Films with (001) faces that contain boron, calculated density of states near the Fermi level and work function

For 8 films with (001) faces that contain boron, we calculated the density of states near the Fermi level and work function with RPBE, using GPAW. The results are collected in the table below. All structures were first relaxed with PBEsol and then used as they were.

| crystal | crystal structure | film | DOS within 0.2 eV of the Fermi level (states/eV per atom) | work function (eV) |
|---|---|---|---|---|
| CoB(001) | Pnma | 3.9 Å | 1.127 | 4.86 |
| Ta3Mo2B5(001) | – | 8 Å, Mo at the surface | 0.525 | 3.93 |
| FeB(001) | – | 7 Å, B at the surface | 0.784 | 4.84 |
| Ga2Fe5B3(001) | – | 7 Å, Ga at the surface | 0.649 | 4.05 |
| Ta3W2B5(001) | – | 8 Å, W at the surface | 0.525 | 4.03 |
| Fe5B3P2(001) | – | 7 Å, P at the surface | 0.619 | 4.77 |
| TaB(001) | – | 8 Å, Ta at the surface | 0.243 | 3.49 |
| Al2Fe5B3(001) | – | 7 Å, Al at the surface | 0.629 | 3.88 |

Of all entries, CoB(001) has the largest work function (4.86 eV), while TaB(001) has the smallest (3.49 eV). The work function and the density of states near the Fermi level broadly follow each other in this table: where one is larger, the other is mostly higher. An example that does not fit is Ta3W2B5(001), whose work function (4.03 eV) is larger than that of Al2Fe5B3(001) (3.88 eV), although its density of states near the Fermi level (0.525 states/eV per atom) is lower than that of Al2Fe5B3(001) (0.629 states/eV per atom).